For 13 crystals of space group P2 I give here the formation energy, band gap on the k-point mesh and net spin moment per atom. The values come from my own calculations with PBE+U, run in VASP 6.6.1. Zero stands for any gap under 0.1 eV.

```
crystal      formation energy (eV/atom)  gap on the k-point mesh (eV)  net moment per atom (μB)
HfNb2FeO8                        −3.054                          2.30                       0.3
LiCr3O6                          −2.104                          0.59                       0.7
LiVTe3O12                        −1.641                          1.49                       0.0
Nb2VZnO8                         −2.662                          1.52                       0.0
CrAl7Bi4O18                      −2.772                          2.50                       0.1
Li4VF8                           −3.126                          2.14                       0.1
V2Al2Fe2O9                       −2.353                          1.86                       0.0
NaMn6TlO12                       −1.843                          0.31                       1.0
ZrNb2CoO8                        −2.971                          2.55                       0.2
VAgTe3O12                        −1.418                          0.00                       0.0
Sr2LaCo3O7                       −2.335                          0.00                       0.6
Li4MnTe3O12                      −1.844                          0.71                       0.1
ZrTa2NiO8                        −3.148                          3.53                       0.2
```

- I see a general tendency for the formation energy to be lower in crystals whose band gap on the k-point mesh is larger.
- Compare LiVTe3O12 and Sr2LaCo3O7. Although the band gap on the k-point mesh of LiVTe3O12 (1.49 eV) is larger than that of Sr2LaCo3O7 (0.00 eV), the formation energy of LiVTe3O12 (−1.641 eV/atom) is higher than that of Sr2LaCo3O7 (−2.335 eV/atom).
- A mean formation energy of −1.634 eV/atom for the 3 crystals that contain tellurium stands against a mean of −2.637 eV/atom for all others.